Using GPAW and rSCAN, we obtained the minimum direct gaps of 10 crystals that contain oxygen, listed in the table that follows. All structures were taken from an earlier relaxation with PBE. The mean atomic mass is not produced by the calculations but is fixed by the formula.

| crystal | structure | mean atomic mass (u) | minimum direct gap (eV) |
|---|---|---|---|
| AlBi3O6 | R3 | 75 | 2.8 |
| HfSnO4 | P-4m2 | 60 | 2.4 |
| Ba2ZrTiO6 | Pmm2 | 51 | 3.2 |
| Y2O3 | P-3m1 | 45 | 5.1 |
| K2TaNbO6 | Fm-3m | 45 | 2.2 |
| SiGe2PbO8 | C2 | 42 | 2.1 |
| AlInCu2O4 | P-3m1 | 42 | 1.6 |
| Mg2In2O5 | P6_3/mmc | 40 | 2.1 |
| Li2Al2SiGe3O12 | P1 | 25 | 4.4 |
| Li3PO4 | Pmn2_1 | 14 | 6.6 |

Looking at the minimum direct gap, the largest value belongs to Li3PO4 (6.6 eV) and the smallest to AlInCu2O4 (1.6 eV). In this table, the minimum direct gap shows no clear dependence on the mean atomic mass.